The table below lists the band gap, mean nearest-neighbour distance and density of 9 crystals that contain lithium, calculated with OFR2 in VASP 6.6.1. No calculation is needed for the mean atomic mass, which is determined by the formula.

| crystal | structure | band gap (eV) | mean atomic mass (u) | mean nearest-neighbour distance (Å) | density (g/cm³) |
|---|---|---|---|---|---|
| LiCo2Ge | Heusler | 0.00 | 49 | 2.3931 | 7.765 |
| LiCoNiGe | F-43m | 0.00 | 49 | 2.4078 | 7.612 |
| Li2AlPt | F-43m | 0.00 | 59 | 2.6022 | 7.221 |
| Li2AlPd | F-43m | 0.00 | 37 | 2.6223 | 4.405 |
| LiInSn | half-Heusler | 0.00 | 80 | 2.7871 | 5.990 |
| LiTa2AgO6 | R3 | 2.33 | 57 | 1.9940 | 8.314 |
| Li2O | rutile | 3.64 | 10 | 1.8815 | 1.764 |
| LiTaO3 | R3c | 3.82 | 47 | 1.9402 | 7.456 |
| Li2O | antifluorite | 5.16 | 10 | 1.9761 | 2.088 |

- For mean nearest-neighbour distance, the extremes are LiInSn with 2.7871 Å and Li2O (rutile) with 1.8815 Å.
- There is a tendency for the band gap to be smaller where the mean nearest-neighbour distance is larger.
- For Li2O (antifluorite) and Li2O (rutile), the tendency is reversed. Although Li2O (antifluorite) has the larger mean nearest-neighbour distance (1.9761 Å against 1.8815 Å), its band gap of 5.16 eV is larger than that of Li2O (rutile), 3.64 eV.
- A close match in mean nearest-neighbour distance does not mean a close match in band gap: LiTa2AgO6 and Li2O (antifluorite) have 1.9940 Å and 1.9761 Å, but 2.33 eV and 5.16 eV.